Below are minimum optical phonon frequency, density of states near the Fermi level, transverse speed of sound and Fermi velocity for 7 crystals of space group P4/mmm that contain nitrogen. All numbers come from PBEsol calculations run in Quantum ESPRESSO.

\begin{tabular}{lrrrr}
\hline
crystal & min. optical phonon at Γ (cm⁻¹) & DOS within 0.2 eV of the Fermi level (states/eV per atom) & transverse speed of sound (km/s) & mean Fermi velocity (×10⁵ m/s) \\
\hline
ZrNbCN & 200.92 & 0.4 & 4.9 & 7.90 \\
TiAlN2 & 282.07 & 0.3 & 6.4 & 6.63 \\
Hf2CN & 158.05 & 0.2 & 3.9 & 9.07 \\
HfGeN2 & -138.41 & 0.4 & 2.9 & 7.22 \\
Zr2CN & 215.54 & 0.3 & 5.1 & 8.03 \\
ZrHfCN & 187.15 & 0.2 & 4.4 & 8.57 \\
HfNbCN & 174.73 & 0.4 & 4.2 & 8.00 \\
\hline
\end{tabular}

Ranking the crystals by minimum optical phonon frequency gives the same sequence as ranking them by transverse speed of sound, entry for entry. Between HfGeN2 (2.9 km/s) and TiAlN2 (6.4 km/s) lies the whole spread of transverse speed of sound in this table. Splitting the table, the 4 crystals that contain hafnium give a mean transverse speed of sound of 3.9 km/s, and the remaining ones 5.5 km/s. For the phonon table: imaginary frequencies are given as negative numbers. If one is present, this form of the structure is not stable. These calculations say nothing about whether every crystal here can be made. Several may exist only on paper.